### Ionisation energy, surface energy, minimum direct gap and electron affinity of films with (001) faces

This table holds calculated values for 13 films with (001) faces. It gives their ionisation energy, surface energy, minimum direct gap and electron affinity. PBEsol in GPAW was used.

```
crystal      crystal structure    film  ionisation energy (eV)  surface energy (J/m²)  minimum direct gap (eV)  electron affinity (eV)
BaCl2(001)                Pnma   9.4 Å                     6.8                    0.3                      5.3                    1.58
PbS(001)             rock salt  17.7 Å                     4.4                    0.2                      0.9                    3.54
NbNO(001)               P2_1/c   5.1 Å                     6.9                    1.5                      1.7                    5.21
NaMgAs(001)             P4/nmm  14.2 Å                     3.0                    0.3                      1.0                    1.99
AgCl(001)            rock salt  13.6 Å                     5.3                    0.2                      2.3                    4.51
TaNO(001)                 C2/m  12.8 Å                     6.1                    1.3                      1.8                    4.47
ZnSiO3(001)               C2/m   5.5 Å                     7.1                    0.9                      2.5                    4.63
PbSe(001)            rock salt   9.3 Å                     4.4                    0.3                      0.6                    3.79
ZnWO4(001)                P2/c   7.4 Å                     7.6                    1.2                      2.1                    5.56
ZnSnO3(001)               C2/m   7.5 Å                     7.8                    0.9                      1.8                    5.95
HfO2(001)             I4_1/amd  10.5 Å                     6.0                    1.4                      3.7                    2.43
ZnO(001)             rock salt   4.3 Å                     5.3                    0.8                      2.3                    4.46
SnO2(001)                 Pbcn   7.9 Å                     7.3                    1.6                      0.7                    6.56
```

The ionisation energy is highest for ZnSnO3(001) (7.8 eV) and lowest for NaMgAs(001) (3.0 eV). Crystals with a higher ionisation energy mostly have a larger electron affinity. One exception is BaCl2(001). It has a higher ionisation energy than PbSe(001) (6.8 eV against 4.4 eV), but a smaller electron affinity (1.58 eV against 3.79 eV). The mean ionisation energy is 6.8 eV for the crystals that contain oxygen. There are 8 of them. The mean for all other crystals is 4.8 eV.